Table of maximum atomic spin moment, work function and density of states near the Fermi level for films that contain iron

For 19 films that contain iron we calculated the maximum atomic spin moment, work function and density of states near the Fermi level with PW91 in SIESTA 5.4.2, and the results are gathered in the table below. Structure relaxation was done separately with PBEsol before the calculations shown here.

```json
[
  {"crystal": "MnFeNiPd(110)", "crystal structure": "P4mm", "film": "7.6 Å", "max. spin moment of an atom (μB)": 4.23, "work function (eV)": 4.23, "DOS within 0.2 eV of the Fermi level (states/eV per atom)": 0.727},
  {"crystal": "Mn3Fe2O5(001)", "crystal structure": "–", "film": "11 Å, Fe at the surface", "max. spin moment of an atom (μB)": 4.16, "work function (eV)": 3.32, "DOS within 0.2 eV of the Fermi level (states/eV per atom)": 0.784},
  {"crystal": "FeNi3(100)", "crystal structure": "I4/mmm", "film": "5.2 Å", "max. spin moment of an atom (μB)": 3.08, "work function (eV)": 4.52, "DOS within 0.2 eV of the Fermi level (states/eV per atom)": 1.163},
  {"crystal": "Fe2CoRh(110)", "crystal structure": "P4/mmm", "film": "4.1 Å", "max. spin moment of an atom (μB)": 3.07, "work function (eV)": 4.52, "DOS within 0.2 eV of the Fermi level (states/eV per atom)": 0.692},
  {"crystal": "FeNi(110)", "crystal structure": "P4/mmm", "film": "10.5 Å", "max. spin moment of an atom (μB)": 2.98, "work function (eV)": 4.42, "DOS within 0.2 eV of the Fermi level (states/eV per atom)": 0.835},
  {"crystal": "Fe3Pt(111)", "crystal structure": "Cu3Au type", "film": "6.4 Å", "max. spin moment of an atom (μB)": 2.92, "work function (eV)": 4.68, "DOS within 0.2 eV of the Fermi level (states/eV per atom)": 1.266},
  {"crystal": "FeCoNi2(110)", "crystal structure": "Pmmm", "film": "8.0 Å", "max. spin moment of an atom (μB)": 2.92, "work function (eV)": 4.88, "DOS within 0.2 eV of the Fermi level (states/eV per atom)": 0.879},
  {"crystal": "InFeCo2(110)", "crystal structure": "Heusler", "film": "6.2 Å", "max. spin moment of an atom (μB)": 2.86, "work function (eV)": 4.38, "DOS within 0.2 eV of the Fermi level (states/eV per atom)": 0.954},
  {"crystal": "Fe3Co(110)", "crystal structure": "P4/mmm", "film": "7.9 Å", "max. spin moment of an atom (μB)": 2.78, "work function (eV)": 4.60, "DOS within 0.2 eV of the Fermi level (states/eV per atom)": 0.743},
  {"crystal": "FeCoPt(0001)", "crystal structure": "–", "film": "12 Å, Pt at the surface", "max. spin moment of an atom (μB)": 2.71, "work function (eV)": 5.14, "DOS within 0.2 eV of the Fermi level (states/eV per atom)": 0.716},
  {"crystal": "FeCoPd(0001)", "crystal structure": "–", "film": "12 Å, Pd at the surface", "max. spin moment of an atom (μB)": 2.69, "work function (eV)": 4.85, "DOS within 0.2 eV of the Fermi level (states/eV per atom)": 0.798},
  {"crystal": "FeMo2(11-20)", "crystal structure": "CdI2 type", "film": "6.5 Å", "max. spin moment of an atom (μB)": 2.65, "work function (eV)": 4.37, "DOS within 0.2 eV of the Fermi level (states/eV per atom)": 0.968},
  {"crystal": "GaFe3(0001)", "crystal structure": "P6_3/mmc", "film": "8.2 Å", "max. spin moment of an atom (μB)": 2.51, "work function (eV)": 4.64, "DOS within 0.2 eV of the Fermi level (states/eV per atom)": 0.712},
  {"crystal": "Fe2Ni2AsP(11-20)", "crystal structure": "R-3m", "film": "7.4 Å", "max. spin moment of an atom (μB)": 2.50, "work function (eV)": 4.31, "DOS within 0.2 eV of the Fermi level (states/eV per atom)": 0.572},
  {"crystal": "FeCo2(0001)", "crystal structure": "–", "film": "12 Å, Co at the surface", "max. spin moment of an atom (μB)": 2.48, "work function (eV)": 4.87, "DOS within 0.2 eV of the Fermi level (states/eV per atom)": 1.192},
  {"crystal": "CsFe2As2(101)", "crystal structure": "I4/mmm", "film": "7.2 Å", "max. spin moment of an atom (μB)": 2.39, "work function (eV)": 3.32, "DOS within 0.2 eV of the Fermi level (states/eV per atom)": 0.747},
  {"crystal": "FeGe(001)", "crystal structure": "P2_13", "film": "6.9 Å", "max. spin moment of an atom (μB)": 2.12, "work function (eV)": 4.30, "DOS within 0.2 eV of the Fermi level (states/eV per atom)": 0.787},
  {"crystal": "Fe2TeSe(11-20)", "crystal structure": "P-6m2", "film": "5.8 Å", "max. spin moment of an atom (μB)": 1.95, "work function (eV)": 4.51, "DOS within 0.2 eV of the Fermi level (states/eV per atom)": 1.013},
  {"crystal": "FeB(010)", "crystal structure": "Pnma", "film": "8.8 Å", "max. spin moment of an atom (μB)": 1.80, "work function (eV)": 4.79, "DOS within 0.2 eV of the Fermi level (states/eV per atom)": 0.874}
]
```

We could not find any clear connection between the work function and the maximum atomic spin moment in these crystals.